This table records the calculated mean nearest-neighbour distance, formation energy and density for 11 crystals of 5 elements. All calculations were done with r2SCAN+D3(BJ) in the unnamed code.

| crystal | structure | mean nearest-neighbour distance (Å) | formation energy (eV/atom) | density (g/cm³) |
|---|---|---|---|---|
| P2H2C9S2Cl2 | P-1 | 1.44 | 0.10 | 2.0 |
| H5SeC9ClO | P-1 | 1.27 | -0.13 | 2.1 |
| Ga6In6Sb9As2P | P1 | 2.58 | -0.23 | 5.6 |
| BeCu2GeTe2Se2 | C2 | 2.36 | -0.28 | 5.7 |
| GaAg2BSeS3 | P1 | 2.14 | -0.49 | 5.1 |
| Al4Ga2Tl6Se9S3 | Cm | 2.53 | -0.49 | 5.8 |
| Na2C2SN2O | Pm | 1.54 | -0.73 | 1.8 |
| AlGaB10As2N10 | P1 | 1.53 | -0.96 | 2.8 |
| CaCdCu2Sn4O8 | I4mm | 2.10 | -1.35 | 6.3 |
| Na2Li2TaNb3O12 | R3 | 1.95 | -2.81 | 5.3 |
| ZrHfTiGeO8 | P2 | 1.92 | -3.11 | 5.8 |

The mean nearest-neighbour distance and the density mostly rose together: crystals with a larger mean nearest-neighbour distance generally showed a higher density. Ga6In6Sb9As2P did not follow this tendency. Its mean nearest-neighbour distance was larger than that of CaCdCu2Sn4O8 (2.58 Å against 2.10 Å), yet its density was lower, at 5.6 g/cm³ against 6.3 g/cm³. Another exception was found for GaAg2BSeS3 and ZrHfTiGeO8. Although the mean nearest-neighbour distance of GaAg2BSeS3 was larger (2.14 Å, compared with 1.92 Å for ZrHfTiGeO8), its density of 5.1 g/cm³ was lower than the 5.8 g/cm³ of ZrHfTiGeO8. The 3 crystals that contain carbon had a mean density of 2.0 g/cm³, against 5.3 g/cm³ for the remaining crystals.